### Work function and density of states near the Fermi level across films that contain silicon

What follows are the calculated work function and density of states near the Fermi level of 11 films that contain silicon. The method was vdW-DF-cx, and the program was VASP 6.6.1. Before these calculations, the structures had already been relaxed with PBEsol.

| crystal | crystal structure | film | work function (eV) | DOS within 0.2 eV of the Fermi level (states/eV per atom) |
|---|---|---|---|---|
| TiSi2(001) | Fddd | 4.2 Å | 4.1 | 0.792 |
| TaSi2(0001) | P6_222 | 10.9 Å | 4.3 | 0.713 |
| TiMoSi2(110) | P2_1/m | 9.2 Å | 3.9 | 0.632 |
| CoSi2(111) | fluorite | 12.3 Å | 5.1 | 0.518 |
| Ti2Si3Ge(100) | C2 | 8.4 Å | 4.3 | 0.490 |
| MoSi2(001) | I4/mmm | 7.8 Å | 4.6 | 0.466 |
| AlNiRuSi3(101) | – | 13 Å, Al at the surface | 4.4 | 0.427 |
| NiSi(001) | Pnma | 11.1 Å | 4.6 | 0.380 |
| Co2PtIrSi4(010) | – | 12 Å, Ir at the surface | 5.0 | 0.351 |
| NiRuSi4(101) | – | 13 Å, Si at the surface | 5.1 | 0.326 |
| NiRuSi3Ge(101) | – | 13 Å, Ge at the surface | 4.6 | 0.299 |

Among the crystals, 3 contain titanium. Their mean work function is 4.1 eV, compared with 4.7 eV for the others. The density of states near the Fermi level and the work function mostly pull in opposite directions. A higher density of states near the Fermi level usually comes with a smaller work function. Compare CoSi2(111) with NiSi(001). The density of states near the Fermi level is 0.518 states/eV per atom for CoSi2(111) and 0.380 states/eV per atom for NiSi(001). The work function is 5.1 eV for CoSi2(111) and 4.6 eV for NiSi(001). So CoSi2(111) has the higher density of states near the Fermi level but the larger work function. A similar case involves Co2PtIrSi4(010) and NiRuSi3Ge(101). Here Co2PtIrSi4(010) has the higher density of states near the Fermi level of the two, 0.351 states/eV per atom compared with 0.299 states/eV per atom. But its work function, 5.0 eV, is larger than the 4.6 eV found for NiRuSi3Ge(101).